### Crystals of space group P3m1 and their computed minimum optical phonon frequency and lattice parameter a

The table lists minimum optical phonon frequency and lattice parameter a for 8 crystals of space group P3m1. All values were calculated with SevenNet-0+D3(BJ) in SevenNet.

<table>
<tr><th>crystal</th><th>min. optical phonon at Γ (cm⁻¹)</th><th>a (Å)</th></tr>
<tr><td>W2Te2SeS</td><td>15.2</td><td>3.36</td></tr>
<tr><td>CaZnCdTe3</td><td>19.0</td><td>4.58</td></tr>
<tr><td>Mg2Cd2TeSe3</td><td>26.1</td><td>4.33</td></tr>
<tr><td>Hg4TeSe3</td><td>10.1</td><td>4.43</td></tr>
<tr><td>Ga4Se3S</td><td>17.5</td><td>3.72</td></tr>
<tr><td>KLiS2</td><td>-92.8</td><td>4.45</td></tr>
<tr><td>LiPO2</td><td>-313.0</td><td>3.44</td></tr>
<tr><td>Al2GaSb3</td><td>44.7</td><td>4.35</td></tr>
</table>

In these data, the lattice parameter a does not follow the minimum optical phonon frequency in any clear way. Of all entries, Al2GaSb3 has the highest minimum optical phonon frequency (44.7 cm⁻¹). LiPO2 has the lowest (-313.0 cm⁻¹).

Imaginary phonon frequencies appear in the table with a negative sign. Where they occur, the structure is not stable in its present form.